Calculated densities of states near the Fermi level of crystals of two elements

Ran 20 crystals of two elements in FLEUR with PBE. The table lists the resulting densities of states near the Fermi level. Crystal structures: relaxed with r2SCAN first. The values here were calculated on those. Mean atomic mass was taken from the chemical formula. No calculation involved.

```
crystal           DOS within 0.2 eV of the Fermi level (states/eV per atom)  mean atomic mass (u)
SiC (NiAs type)                                                        0.10                 20.05
V2H (C222)                                                             0.67                 34.30
Al2Cu (C2/m)                                                           0.28                 39.17
V3Si (Pm-3n)                                                           1.52                 45.23
GaSi (wurtzite)                                                        0.41                 48.90
GaSi (I-4m2)                                                           0.43                 48.90
YP2 (P6/mmm)                                                           0.40                 50.28
Al2In (Cmcm)                                                           0.42                 56.26
Si2Sn (P6/mmm)                                                         0.55                 58.29
Zr2Ni (I4/mcm)                                                         1.05                 80.38
GaMo3 (Pm-3n)                                                          0.46                 89.39
NbMo (Cmme)                                                            0.66                 94.43
ZnTe (rock salt)                                                       0.50                 96.49
ZnIn5 (R32)                                                            0.45                106.58
Nb3Pt (Pm-3n)                                                          1.25                118.45
PtRu4 (P-3m1)                                                          0.96                119.87
TlSe (NiAs type)                                                       0.35                141.68
W6Mo (R-3)                                                             0.46                171.28
Au3Pd (Pmmn)                                                           0.29                174.33
Ta5W3 (P2/m)                                                           0.78                182.03
```

For density of states near the Fermi level, V3Si is at the top with 1.52 states/eV per atom and SiC at the bottom with 0.10 states/eV per atom. In this table, mean atomic mass does not track density of states near the Fermi level in any visible way.